The table lists the defect formation energy and maximum shift of a host atom of 6 point defects in crystals that contain nitrogen, all calculated with SevenNet-l3i5 in SevenNet.

| crystal | crystal structure | defect | defect formation energy (eV) | max. shift of a host atom (Å) |
|---|---|---|---|---|
| Ti2N | I4_1/amd | Ti interstitial, cell of 31 atoms | 5.555 | 1.0 |
| Sc4InN5 | C2/m | Li interstitial, cell of 31 atoms | 2.040 | 0.3 |
| TiWN | P31m | W-on-Ti antisite, cell of 27 atoms | 1.650 | 0.0 |
| Zr2SN2 | P6_3/mmc | S vacancy, cell of 39 atoms | 3.318 | 0.1 |
| YSc2N3 | P4/mmm | Y-on-Sc antisite (site 2 of 3), cell of 48 atoms | 0.486 | 0.1 |
| InN | zinc blende | N interstitial, cell of 33 atoms | 2.423 | 0.6 |

As a rule, the crystals with the larger maximum shift of a host atom also show the higher defect formation energy. Compare the Li interstitial in Sc4InN5 with the S vacancy in Zr2SN2: the maximum shift of a host atom of the Li interstitial in Sc4InN5, 0.3 Å, exceeds that of the S vacancy in Zr2SN2, 0.1 Å, yet the defect formation energy of the Li interstitial in Sc4InN5, 2.040 eV, is lower than the 3.318 eV of the S vacancy in Zr2SN2. The W-on-Ti antisite in TiWN has the smallest maximum shift of a host atom of the set and the Ti interstitial in Ti2N the largest, with 0.0 Å and 1.0 Å. The defect energies refer to neutral defects, with atoms exchanged with the pure elements.